## Computed effective electron mass, band gap and formation energy across crystals that contain aluminium

Calculated effective electron mass, band gap and formation energy for 6 crystals that contain aluminium (PBE, VASP). Unlike the other columns, the mean atomic mass follows from the formula alone.

```
crystal     structure  electron mass (mₑ)  band gap (eV)  formation energy (eV/atom)  mean atomic mass (u)
Li4AlGa3O8         C2                 0.4          3.452                      −2.205                  24.5
Sc3AlGa2N6       P3m1                 0.3          2.545                      −1.147                  32.1
Y2ScAlO6        Fm-3m                 0.5          2.585                      −3.156                  34.6
AlInCu2O4       P-31m                 0.5          0.914                      −1.560                  41.6
ScAlIn2N4        Pmmm                 0.1          0.808                      −0.462                  44.7
AlGa3Ag4O8      P-3m1                 0.3          0.755                      −1.418                  49.7
```

In crystals whose band gap is larger, the mean atomic mass is mostly lower. Against the trend, Y2ScAlO6 has a mean atomic mass of 34.6 u, higher than the 32.1 u of Sc3AlGa2N6, even though its band gap of 2.585 eV is larger than the 2.545 eV of Sc3AlGa2N6. Li4AlGa3O8 has the largest band gap, at 3.452 eV. AlGa3Ag4O8 has the smallest, at 0.755 eV. Calculations of this kind say nothing about whether each crystal can actually be made, and some of them are known only on paper.